Maximum shift of a host atom, maximum gap near the Fermi level and outward shift of the neighbours of point defects in crystals that contain tungsten

For 11 point defects in crystals that contain tungsten we calculated maximum shift of a host atom, maximum gap near the Fermi level and outward shift of the neighbours with PBE+D3(BJ), using the unnamed plane-wave code, and collected the results in the table.

| crystal | crystal structure | defect | max. shift of a host atom (Å) | max. gap near the Fermi level (eV) | mean outward shift of neighbours (Å) |
|---|---|---|---|---|---|
| WSeS | P6_3mc | Se vacancy, cell of 23 atoms | 0.08 | 0.4 | -0.06 |
| W3MoSeS7 | P3m1 | S vacancy (site 4 of 7), cell of 47 atoms | 0.05 | 0.4 | -0.05 |
| WS2 | R3m | S-on-W antisite, cell of 36 atoms | 0.08 | 0.3 | 0.04 |
| W2SeS3 | P3m1 | S vacancy (site 3 of 3), cell of 23 atoms | 0.05 | 0.3 | -0.04 |
| W3MoSe8 | P-6m2 | Se vacancy (site 1 of 4), cell of 35 atoms | 0.09 | 0.7 | -0.08 |
| WMo3SeS7 | P3m1 | Mo-on-W antisite, cell of 48 atoms | 0.01 | 0.6 | 0.00 |
| WMoS4 | P-6m2 | W-on-Mo antisite, cell of 24 atoms | 0.00 | 0.8 | 0.00 |
| WMo3Se3S5 | Pm | Se vacancy (next to 2 Mo and 1 W), cell of 23 atoms | 0.06 | 0.4 | -0.05 |
| WMoSe2S2 | P-6m2 | Mo-on-W antisite, cell of 24 atoms | 0.01 | 0.6 | 0.00 |
| WSe2 | P6_3/mmc | Se vacancy, cell of 23 atoms | 0.10 | 0.5 | -0.08 |
| W2Mo2Se7S | Cm | S-on-Se antisite (site 5 of 7), cell of 24 atoms | 0.02 | 0.8 | -0.02 |

The maximum shift of a host atom and the outward shift of the neighbours tend to move in opposite directions: a larger maximum shift of a host atom usually comes with a smaller outward shift of the neighbours. The tendency does not hold for the S-on-W antisite in WS2 and the S-on-Se antisite in W2Mo2Se7S. The maximum shift of a host atom of the S-on-W antisite in WS2 is larger, at 0.08 Å against 0.02 Å, but its outward shift of the neighbours is larger: 0.04 Å against -0.02 Å.